## Computed shear modulus and bulk modulus for crystals that contain antimony

Calculated values of shear modulus and bulk modulus for 14 crystals that contain antimony are collected in the table. The calculations used PET-MAD-S 1.6+D3(BJ) in UPET.

```
crystal	structure	shear modulus (GPa)	bulk modulus (GPa)
Ga6SbAsP4	Pm	44	72
Al2Ga8Sb6AsP3	P1	37	61
Al3SbAs2	Imm2	35	62
Al2SbP	R3m	34	64
Li6SbAs	P4/nmm	33	38
Ga3In3Sb2As2P2	Pmm2	30	59
In6SbAsP4	Cm	27	61
AlIn4Sb2P3	R3m	26	58
In4SbP3	Amm2	26	60
MgSbSe3	R-3	21	34
BiSbTeS2	P2/m	18	37
BiSb3Te6	Pm	16	28
CsHgSb	P6_3/mmc	15	23
Mg3SbP	P3m1	15	53
```

Taking the 6 crystals that contain arsenic as one group, their mean shear modulus is 34 GPa, against 21 GPa for the rest. Crystals with a higher shear modulus mostly have a higher bulk modulus as well, though not without exceptions. Compare Li6SbAs with In4SbP3: Li6SbAs has the higher shear modulus, 33 GPa against 26 GPa, and still its bulk modulus (38 GPa) is lower than that of In4SbP3 (60 GPa).